The table below lists transverse speed of sound and Young's modulus for 17 crystals that contain mercury, all calculated with MACE-MPA-0 in MACE 0.3.16.

| crystal | structure | transverse speed of sound (km/s) | Young's modulus (GPa) |
|---|---|---|---|
| LuYHg6 | R-3m | 0.9 | 30 |
| HgSe | wurtzite | 1.3 | 34 |
| Hg6TeSe3S2 | P3m1 | 1.3 | 36 |
| Hg3Te2Se | P3m1 | 1.4 | 38 |
| GaAgHg2Te4 | I-42m | 1.4 | 35 |
| MgHg2Te3 | P3m1 | 1.5 | 36 |
| ZnCdHgTe3 | Cm | 1.6 | 40 |
| Li3Hg | Cu3Au type | 1.6 | 34 |
| ZnHg3S4 | P6_3mc | 1.6 | 47 |
| HfHgCO | P3m1 | 1.7 | 83 |
| MgZn2HgSe4 | Pmm2 | 1.9 | 50 |
| Mg2CuHg3O6 | C2/m | 1.9 | 80 |
| Ba2CdHgO4 | Pmn2_1 | 2.0 | 73 |
| HgSiPN | P3m1 | 2.1 | 75 |
| Li4HgP2 | R-3m | 2.3 | 48 |
| Ta2Hg2O7 | Fd-3m | 2.6 | 176 |
| Mg5HgO6 | P2/m | 3.6 | 184 |

- Of all crystals in the table, Mg5HgO6 has the highest transverse speed of sound (3.6 km/s) and LuYHg6 the lowest transverse speed of sound (0.9 km/s).
- Young's modulus and transverse speed of sound tend to go up together here: where the Young's modulus is higher, the transverse speed of sound is mostly higher as well.
- HfHgCO and Li4HgP2 don't fit this. The Young's modulus of HfHgCO is higher (83 GPa vs. 48 GPa), but its transverse speed of sound of 1.7 km/s is lower than the 2.3 km/s of Li4HgP2.

Whether all of these crystals can be made is not something these calculations tell us, and some of them exist only on paper.